## Energy above the bulk, work function and mean nearest-neighbour distance in single layers that contain selenium

Below are 12 single layers that contain selenium. For each, the table gives energy above the bulk, work function and mean nearest-neighbour distance, calculated with PBE+D3(BJ) in VASP 6.6.1.

| crystal | energy above the bulk (J/m²) | work function (eV) | mean nearest-neighbour distance (Å) |
|---|---|---|---|
| ScNbSe4 | 0.52 | 5.61 | 2.6033 |
| ZrMoSe4 | 0.56 | 5.60 | 2.5841 |
| TaBiSe2S2 | 0.42 | 5.57 | 2.5747 |
| VSnSe4 | 0.47 | 5.42 | 2.5495 |
| NbSn2Se6 | 0.42 | 5.40 | 2.6467 |
| ZrSnTe2Se2 | 0.37 | 5.37 | 2.7905 |
| TaSn3Se8 | 0.38 | 5.26 | 2.6618 |
| NbSbSe4 | 0.45 | 5.25 | 2.6270 |
| ZrHf3TeSe7 | 0.43 | 5.02 | 2.6854 |
| Hf2TaSe4S2 | 0.47 | 5.00 | 2.5724 |
| Hf3TaSe8 | 0.47 | 4.98 | 2.6394 |
| HfTaPtSe6 | 0.49 | 4.57 | 2.5488 |

There is a tendency here. Crystals with a larger mean nearest-neighbour distance mostly show a lower energy above the bulk. Hf3TaSe8 goes against this. Its mean nearest-neighbour distance is larger than that of TaBiSe2S2, 2.6394 Å against 2.5747 Å. Yet its energy above the bulk is higher: 0.47 J/m² against 0.42 J/m². Compare the two ends. ZrSnTe2Se2 shows the largest mean nearest-neighbour distance, 2.7905 Å. HfTaPtSe6 shows the smallest mean nearest-neighbour distance, 2.5488 Å.